We collect here the defect formation energy, outward shift of the neighbours and maximum shift of a host atom of 13 aluminium vacancies. Each value was computed with PET-OMat-S using UPET.

| crystal | crystal structure | defect | defect formation energy (eV) | mean outward shift of neighbours (Å) | max. shift of a host atom (Å) |
|---|---|---|---|---|---|
| AlIn2SbP2 | Imm2 | Al vacancy, cell of 29 atoms | 2.44 | -0.260 | 0.542 |
| AlSb | zinc blende | Al vacancy, cell of 53 atoms | 2.08 | -0.258 | 0.258 |
| Al2SbAs | P-4m2 | Al vacancy (next to 4 As), cell of 31 atoms | 3.57 | -0.103 | 0.121 |
| Al2SbP | R3m | Al vacancy (next to 3 P and 1 Sb), cell of 27 atoms | 2.96 | -0.094 | 0.512 |
| AlGa2P3 | P3m1 | Al vacancy (site 2 of 2), cell of 35 atoms | 4.79 | -0.091 | 0.169 |
| Al4Cu9 | P-43m | Al vacancy (11-fold site), cell of 51 atoms | 1.78 | -0.084 | 0.269 |
| Al6Ag | C2/m | Al vacancy (next to 3 Ag and 9 Al), cell of 27 atoms | 0.31 | -0.050 | 0.088 |
| AlCu3 | Cu3Au type | Al vacancy, cell of 31 atoms | 0.97 | -0.033 | 0.040 |
| NbAl6W | Cmmm | Al vacancy (site 3 of 3), cell of 31 atoms | 1.25 | -0.033 | 0.076 |
| ScAl2P3 | P-6m2 | Al vacancy, cell of 23 atoms | 2.86 | -0.032 | 0.237 |
| Al10WMo | P312 | Al vacancy (site 3 of 5), cell of 35 atoms | 1.51 | -0.028 | 0.098 |
| TiTaAl2 | P4/mmm | Al vacancy, cell of 31 atoms | 2.65 | -0.022 | 0.048 |
| Al2CoRh | P4/mmm | Al vacancy, cell of 31 atoms | 2.76 | -0.017 | 0.071 |

Of the crystals listed, the Al vacancy in AlIn2SbP2 has the largest maximum shift of a host atom, at 0.542 Å. The smallest maximum shift of a host atom belongs to the Al vacancy in AlCu3, at 0.040 Å. Crystals with a larger outward shift of the neighbours tend to have a smaller maximum shift of a host atom. One exception concerns the Al vacancy in Al4Cu9 and the Al vacancy in Al2SbAs. Of the two, the Al vacancy in Al4Cu9 has the larger outward shift of the neighbours, at -0.084 Å compared with -0.103 Å. Its maximum shift of a host atom of 0.269 Å is nevertheless larger than the 0.121 Å found for the Al vacancy in Al2SbAs. The tendency also fails for the Al vacancy in ScAl2P3 and the Al vacancy in Al6Ag. Of the two, the Al vacancy in ScAl2P3 has the larger outward shift of the neighbours, at -0.032 Å, while the Al vacancy in Al6Ag has -0.050 Å. The maximum shift of a host atom of the Al vacancy in ScAl2P3, at 0.237 Å, is larger than that of the Al vacancy in Al6Ag, at 0.088 Å. All defects considered here carry no charge. Atoms are exchanged with the pure elements in computing their energies.